### Point defects in crystals that contain germanium: change in volume per atom and distance to the site's neighbours

The table lists change in volume per atom and distance to the site's neighbours for 17 point defects in crystals that contain germanium. All values were calculated with GFN1-xTB in tblite.

```
crystal    crystal structure                                            defect  change in volume (%)  mean distance to neighbours (Å)
Si5GeN8                 R-3m                        Sb-doped, cell of 28 atoms                 3.771                             2.17
Si4Ge3C                P-43m                        Pb-doped, cell of 32 atoms                 1.917                             2.67
Si3GeC4                P-43m                        Sb-doped, cell of 32 atoms                 0.744                             2.12
Si3Ge2Sn                P3m1                                          16.7% Pb                 0.663                             2.68
SiGe3                     Cm                                          5.56% Ga                 0.644                             2.54
Si4Ge3Sn5               P3m1                        Sb-doped, cell of 36 atoms                 0.548                             2.75
SiGe5Sn4                Imm2                                          12.5% Sb                -0.122                             2.64
Si4Ge7Sn                P3m1                         P-doped, cell of 36 atoms                -0.163                             2.50
Si4GeSn3                  P2                        Sb-doped, cell of 32 atoms                -0.251                             2.73
Si3GeSn                   Cm                        Sb-doped, cell of 30 atoms                -0.529                             2.62
Si4Ge3Sn                Pmm2  6.25% P, +4.5% biaxial strain in the (010) plane                -0.578                             2.55
SiGeSn2                  R3m                        Ga-doped, cell of 28 atoms                -0.752                             2.47
SiGe2Sn                 P3m1                                           5.56% P                -0.830                             2.51
SiGe4                  I-4m2                         P-doped, cell of 50 atoms                -1.013                             2.41
Ge3Sn                   Fmm2                        As-doped, cell of 32 atoms                -1.049                             2.55
Si2Ge3                   R3m                                           16.7% P                -2.139                             2.41
Si4Ge5Sn                  Cm                         B-doped, cell of 30 atoms                -2.827                             2.21
```

No crystal in the table exceeds Sb-doped Si5GeN8 in change in volume per atom, at 3.771 %. None falls below B-doped Si4Ge5Sn, at -2.827 %. Change in volume per atom and distance to the site's neighbours show no clear relation in this table.